# Minimum optical phonon frequency, formation energy and density for a set of crystals that contain platinum

I calculated minimum optical phonon frequency, formation energy and density for 11 crystals that contain platinum with SevenNet-l3i5, using SevenNet 0.13.0. The results are collected in the table below.

| crystal | min. optical phonon at Γ (cm⁻¹) | formation energy (eV/atom) | density (g/cm³) |
|---|---|---|---|
| CuPtW2 (Pmm2) | 31.21 | 0.0485 | 17.46 |
| PtIrSi2 (P2_1/m) | 22.23 | -0.6865 | 12.22 |
| MnPd9Pt2 (P-3m1) | 71.54 | -0.0892 | 12.70 |
| Ni2PtRuSi4 (Pm) | 88.13 | -0.5812 | 8.09 |
| PdPt5 (P-6m2) | 33.04 | 0.0142 | 19.04 |
| Ti2NiPtSi2 (Pmn2_1) | 88.36 | -0.9374 | 7.91 |
| ZnPtO3 (Cmcm) | -31.93 | -0.7307 | 9.51 |
| Mn3Co2Pt5 (P2/m) | 38.29 | -0.2550 | 14.86 |
| PtRuW2 (Pmm2) | 35.12 | -0.1634 | 18.00 |
| Co3PtSi8 (Cmmm) | 60.83 | -0.4899 | 6.11 |
| Cs2AuPtO6 (Fm-3m) | -80.33 | -0.2339 | 8.04 |

The density and the formation energy tend to rise together: a higher density usually comes with a higher formation energy. This does not hold for PtIrSi2 and Cs2AuPtO6. Although PtIrSi2 has the higher density (12.22 g/cm³ against 8.04 g/cm³), its formation energy of -0.6865 eV/atom is lower than that of Cs2AuPtO6, -0.2339 eV/atom. Ti2NiPtSi2 and Cs2AuPtO6 have nearly the same density (7.91 g/cm³ and 8.04 g/cm³), but clearly different formation energies: -0.9374 eV/atom and -0.2339 eV/atom. Any frequency below zero in the following table stands for an imaginary phonon mode. When I find one, I conclude that the structure is not stable in this form.